PBEsol calculations in VASP 6.6.1 gave the minimum direct gaps listed here for 7 crystals that contain calcium. Mean atomic mass comes from the formula, not from the calculations.

```
crystal     structure  minimum direct gap (eV)  mean atomic mass (u)
BaSrCa2Sn2     Pmn2_1                      0.3                    90
BaCaS2           R-3m                      2.3                    60
CaZr2PbO6       I-42m                      3.3                    53
CaZn3S4          P3m1                      1.9                    46
Ca3CdO4        P4/mmm                      2.1                    37
CaLi6Cl8        Fm-3m                      5.9                    24
CaAl2O4        P2_1/m                      5.1                    23
```

Crystals with a larger minimum direct gap mostly have a lower mean atomic mass. The trend fails for BaCaS2 against CaZn3S4. With the larger minimum direct gap (2.3 eV against 1.9 eV), BaCaS2 has the higher mean atomic mass (60 u against 46 u). The minimum direct gap is largest for CaLi6Cl8, at 5.9 eV, and smallest for BaSrCa2Sn2, at 0.3 eV.